For 8 crystals of space group Pa-3, we calculated the density and lattice parameter a with PBE+D3(BJ), using CP2K 2026.2, and the results are collected in the table below.

| crystal | density (g/cm³) | a (Å) |
|---|---|---|
| AlAs | 4.052 | 6.9390 |
| HgS2 | 6.592 | 6.4370 |
| HgSe2 | 7.706 | 6.7608 |
| HgO2 | 8.921 | 5.5739 |
| SiP2 | 3.273 | 5.6742 |
| GaSb | 5.996 | 7.5140 |
| P2C | 3.519 | 5.1875 |
| SnP2 | 4.715 | 6.3372 |

Across these crystals, knowing the lattice parameter a says little about the density. Averaged over the 3 crystals that contain phosphorus, the lattice parameter a is 5.7330 Å, compared with 6.6449 Å for the remaining ones. Going down the group in the series HgO2 5.5739 Å, HgS2 6.4370 Å, HgSe2 6.7608 Å, each replacement raises the lattice parameter a.